### Crystals of the NiAs type: calculated formation energy, volume per atom and lattice parameter c

We calculated the formation energy, volume per atom and lattice parameter c of 7 crystals of the NiAs type at the RPBE level with SIESTA. The values are listed in the table below. The densities reported here may be slightly low, as RPBE usually yields volumes a little larger than measured.

| crystal | formation energy (eV/atom) | volume per atom (Å³) | c (Å) |
|---|---|---|---|
| GaAs | -0.0071 | 20.9 | 6.444 |
| NbP | -0.9470 | 16.2 | 6.745 |
| ZrC | -0.7774 | 13.2 | 5.315 |
| NiSi | -0.3157 | 13.2 | 4.853 |
| HfN | -1.3964 | 12.5 | 5.713 |
| NbN | -1.1602 | 10.9 | 5.616 |
| SiC | 0.5725 | 8.7 | 4.794 |

GaAs shows the largest volume per atom of all entries, 20.9 Å³. At the other end of the range lies SiC, with 8.7 Å³. Crystals with a larger volume per atom generally also have a larger lattice parameter c, although the trend is not without exceptions. NiSi and NbN depart from this trend: NiSi has the larger volume per atom (13.2 Å³ against 10.9 Å³), yet its lattice parameter c is smaller (4.853 Å against 5.616 Å).